Films with (110) faces: ionisation energy and band gap

This section reports calculated ionisation energy and band gap for 6 films with (110) faces. All values come from LDA calculations carried out in GPAW. Prior to these calculations, all structures had been relaxed using PBEsol.

| crystal | crystal structure | film | ionisation energy (eV) | band gap (eV) |
|---|---|---|---|---|
| SiGe(110) | zinc blende | 17.7 Å, H-capped | 4.521 | 0.7 |
| Pb2SeS(110) | P4mm | 18.4 Å | 4.545 | 0.8 |
| SnS(110) | Pnma | 7.5 Å | 5.370 | 1.0 |
| AlP(110) | zinc blende | 9.7 Å | 5.773 | 0.9 |
| MgCdTe2(110) | I-42d | 9.1 Å | 5.793 | 1.9 |
| CdS(110) | zinc blende | 12.4 Å | 6.175 | 1.3 |

The largest band gap in the table belongs to MgCdTe2(110) (1.9 eV). The smallest band gap belongs to SiGe(110) (0.7 eV). On balance, a higher ionisation energy goes with a larger band gap in this set. An exception is AlP(110) compared with SnS(110): although the ionisation energy of AlP(110) is higher (5.773 eV against 5.370 eV), its band gap is smaller (0.9 eV against 1.0 eV). AlP(110) and MgCdTe2(110) are practically level in ionisation energy, with 5.773 eV and 5.793 eV, yet their band gap differs clearly, being 0.9 eV for the former and 1.9 eV for the latter.